The table below lists the lattice parameter b and volume per atom of 10 crystals of space group Immm that contain nitrogen, all calculated with PBE in GPAW.

| crystal | b (Å) | volume per atom (Å³) |
|---|---|---|
| Ti2NbN3 | 4.3098 | 10.0 |
| Nb2CrN3 | 4.3137 | 10.2 |
| HfTi2N3 | 4.3703 | 10.4 |
| Nb2WCN2 | 4.3858 | 10.7 |
| ZrIn2N3 | 4.6894 | 13.4 |
| ZrHf4N5 | 4.5541 | 11.8 |
| ZrMo4N5 | 4.2955 | 10.6 |
| YSc2N3 | 4.6660 | 12.5 |
| ZrTi4N5 | 4.3355 | 10.1 |
| ZrNb4N5 | 4.4073 | 11.0 |

The volume per atom ranges from 10.0 Å³ for Ti2NbN3 up to 13.4 Å³ for ZrIn2N3. On the whole, the volume per atom and the lattice parameter b go up together: a larger volume per atom tends to come with a larger lattice parameter b. The trend breaks for ZrMo4N5 and ZrTi4N5. ZrMo4N5 has a volume per atom of 10.6 Å³ and ZrTi4N5 one of 10.1 Å³, yet the lattice parameter b is 4.2955 Å for ZrMo4N5 and 4.3355 Å for ZrTi4N5, so smaller for ZrMo4N5. If we split the table, the 3 crystals that contain titanium average 10.2 Å³ in volume per atom, and the remaining ones 11.5 Å³.